# Point defects in crystals that contain silicon: gap between filled and empty levels and maximum atomic spin moment

Calculations with PBE+D3, carried out in CP2K, provide the gap between filled and empty levels and maximum atomic spin moment of the 8 point defects in crystals that contain silicon listed in the table below. The crystal structures used in these calculations had previously been relaxed with PBEsol.

| crystal | crystal structure | defect | gap between filled and empty levels (eV) | max. spin moment of an atom (μB) |
|---|---|---|---|---|
| Si3SnO8 | C2 | Si vacancy (site 2 of 2), cell of 23 atoms | 0.899 | 0.92 |
| Si2N2O | Cmc2_1 | N vacancy, cell of 29 atoms | 0.801 | 0.46 |
| SrSi6N8 | Imm2 | 12.5% C | 0.561 | 0.77 |
| Si3N4 | P6_3/m | far pair of C dopants, cell of 28 atoms | 0.450 | 0.85 |
| MgSiN2 | Pna2_1 | Sb-doped, cell of 32 atoms | 0.327 | 0.42 |
| Si3Ge3N8 | R-3m | 3.12% C | 0.283 | 0.48 |
| SiO2 | P4_12_12 | Ga-doped, cell of 24 atoms | 0.000 | 0.16 |
| SiC | zinc blende | C interstitial, cell of 55 atoms | 0.000 | 0.00 |

The gap between filled and empty levels and the maximum atomic spin moment tend to increase together: crystals with a larger gap between filled and empty levels mostly show a larger maximum atomic spin moment. The tendency does not hold for the N vacancy in Si2N2O and Si3N4 (far pair of C dopants). The gap between filled and empty levels is 0.801 eV for the N vacancy in Si2N2O and 0.450 eV for Si3N4 (far pair of C dopants), but the maximum atomic spin moment of the N vacancy in Si2N2O, 0.46 μB, is smaller than the 0.85 μB of Si3N4 (far pair of C dopants).